Calculated formation energy, mean nearest-neighbour distance and density of crystals that contain antimony

For 11 crystals that contain antimony, the formation energy, mean nearest-neighbour distance and density were calculated with r2SCAN, using VASP. The values are collected below.

| crystal | structure | formation energy (eV/atom) | mean nearest-neighbour distance (Å) | density (g/cm³) |
|---|---|---|---|---|
| Cu6Sb3As | R-3m | 0.21 | 2.439 | 6.8 |
| Al2Ga2SbAs3 | Amm2 | -0.43 | 2.483 | 4.6 |
| AuSbS2 | R3m | 0.03 | 2.522 | 6.4 |
| Al2InSb3 | I-4m2 | -0.24 | 2.708 | 4.7 |
| LiAuSb | P-43m | -0.27 | 2.777 | 8.1 |
| PdPtSbI | P3m1 | -0.20 | 2.785 | 9.9 |
| AlInAu2Sb4 | P222 | 0.07 | 2.826 | 8.8 |
| In4Au4Sn3Sb | Pm | -0.16 | 2.848 | 9.7 |
| SrCu2Sb2 | P-3m1 | -0.37 | 2.737 | 6.2 |
| WMoSb2P2 | Cm | -0.07 | 2.486 | 8.9 |
| Au12Sn3Sb | Fmm2 | 0.01 | 2.874 | 15.3 |

The largest mean nearest-neighbour distance in the set belongs to Au12Sn3Sb at 2.874 Å, the smallest to Cu6Sb3As at 2.439 Å. Crystals with a higher density mostly have a larger mean nearest-neighbour distance as well, though not in every case. This does not hold for Cu6Sb3As against Al2InSb3. With 6.8 g/cm³ its density is higher than the 4.7 g/cm³ of Al2InSb3, but its mean nearest-neighbour distance is smaller: 2.439 Å compared with 2.708 Å.